The table below lists the volume per atom, Young's modulus and elastic constant C44 of 12 crystals of three elements. All values were calculated with PBEsol in the unnamed plane-wave code.

| crystal | volume per atom (Å³) | Young's modulus (GPa) | C44 (GPa) |
|---|---|---|---|
| MgHfO3 (R3c) | 11.33 | 231.74 | 95.58 |
| TiNi6Si4 (P-6m2) | 11.66 | 212.96 | 99.74 |
| Al4CoIr2 (R-3m) | 14.21 | 199.33 | 63.63 |
| VFeSb (half-Heusler) | 15.60 | 172.25 | 47.73 |
| TaAlN (P4/nmm) | 12.99 | 171.78 | 21.06 |
| V2AgSb3 (P-4m2) | 19.09 | 150.49 | 53.02 |
| Fe2CoPb (F-43m) | 13.53 | 130.82 | 79.71 |
| Ga2InP3 (I-4m2) | 21.78 | 110.92 | 55.85 |
| SrCaS2 (P4/mmm) | 24.59 | 92.37 | 29.16 |
| PbSb2O6 (R3) | 14.73 | 69.05 | 31.55 |
| TmInAg2 (Heusler) | 20.47 | 56.28 | 33.65 |
| LiGaAu (half-Heusler) | 18.09 | 12.95 | 4.23 |

The Young's modulus broadly follows the elastic constant C44. One exception is Fe2CoPb. Its elastic constant C44 of 79.71 GPa exceeds the 47.73 GPa of VFeSb, but its Young's modulus (130.82 GPa) is lower than that of VFeSb (172.25 GPa).